The table lists the distance to the site's neighbours, change in volume per atom and substitution energy of 10 point defects in crystals that contain oxygen, all calculated with MACE-MPA-0 in MACE 0.3.16.

\begin{tabular}{lrrrrr}
\hline
crystal & crystal structure & defect & mean distance to neighbours (Å) & change in volume (\%) & substitution energy (eV) \\
\hline
ZrO2 & P2\_1/c & Rh-doped, cell of 24 atoms & 2.2001 & -0.90 & 9.0 \\
AlInCdO4 & Imma & N-doped, cell of 28 atoms & 2.0956 & 0.73 & 4.5 \\
LiNbO3 & R-3 & Pb-doped, cell of 40 atoms & 2.4822 & 6.09 & 2.7 \\
Al4Bi2O9 & Pbam & Ge-doped, cell of 30 atoms & 2.0188 & -1.16 & 0.4 \\
In2O3 & Ia-3 & Ce-doped, cell of 40 atoms & 2.2682 & 1.23 & -4.6 \\
Mg2TiO4 & Imma & P-doped, cell of 28 atoms & 2.3873 & 4.85 & 7.3 \\
Mg3Zn3Se5O & R3 & In-doped, cell of 24 atoms & 2.2389 & 1.26 & 1.8 \\
Li3TaO4 & C2/c & P-doped, cell of 32 atoms & 2.3868 & 8.76 & 7.3 \\
Y2O3 & Ia-3 & Ce-doped, cell of 40 atoms & 2.2962 & 0.51 & -0.1 \\
Ca3SiO & Imma & P-doped, cell of 30 atoms & 2.6386 & 5.82 & 5.5 \\
\hline
\end{tabular}

The distance to the site's neighbours is largest for P-doped Ca3SiO and smallest for Ge-doped Al4Bi2O9: 2.6386 Å against 2.0188 Å. The change in volume per atom and the distance to the site's neighbours mostly go up together in this table. The tendency fails for In-doped Mg3Zn3Se5O against Ce-doped Y2O3: the change in volume per atom of In-doped Mg3Zn3Se5O is larger (1.26 % versus 0.51 %), and still its distance to the site's neighbours is smaller (2.2389 Å versus 2.2962 Å). These are neutral defects. Their energies use the pure elements as the reservoir for exchanged atoms.